We calculated the ionisation energy, electron affinity and band gap of 10 films with (010) faces with vdW-DF-cx, using SIESTA 5.4.2, and collected the results in the table. Before these calculations, the structures had been relaxed with a different method, PBEsol.

| crystal | crystal structure | film | ionisation energy (eV) | electron affinity (eV) | band gap (eV) |
|---|---|---|---|---|---|
| NbNO(010) | P2_1/c | 5.0 Å | 3.17 | 2.151 | 1.015 |
| Sc2AlN3(010) | C2/c | 9.3 Å | 3.96 | 3.184 | 0.773 |
| Cs2RbKS6(010) | Cm | 11.4 Å | 4.14 | 2.620 | 1.520 |
| Mg2Be4P3N(010) | Cm | 7.0 Å | 4.79 | 3.338 | 1.448 |
| Ga4SbAs3(010) | Cm | 4.1 Å | 5.27 | 3.603 | 1.662 |
| Zn3Hg2SeS4(010) | Imm2 | 7.9 Å | 5.38 | 4.165 | 1.218 |
| LiLa2TaO6(010) | P2_1/c | 8.6 Å | 5.40 | 1.879 | 3.518 |
| MgZn3O4(010) | Cm | 4.9 Å | 5.80 | 3.716 | 2.087 |
| ZnGeN2(010) | Pna2_1 | 16.0 Å | 5.92 | 4.169 | 1.751 |
| HfTiO4(010) | P2_12_12 | 10.1 Å | 6.62 | 3.755 | 2.866 |

LiLa2TaO6(010) has the largest band gap, 3.518 eV, and Sc2AlN3(010) the smallest, 0.773 eV. As a rule, the larger the band gap, the higher the ionisation energy, though not without exceptions. Not every pair follows this. For Cs2RbKS6(010) and Zn3Hg2SeS4(010) the band gap is 1.520 eV and 1.218 eV, and the ionisation energy is 4.14 eV and 5.38 eV, so Cs2RbKS6(010) has the larger band gap but the lower ionisation energy.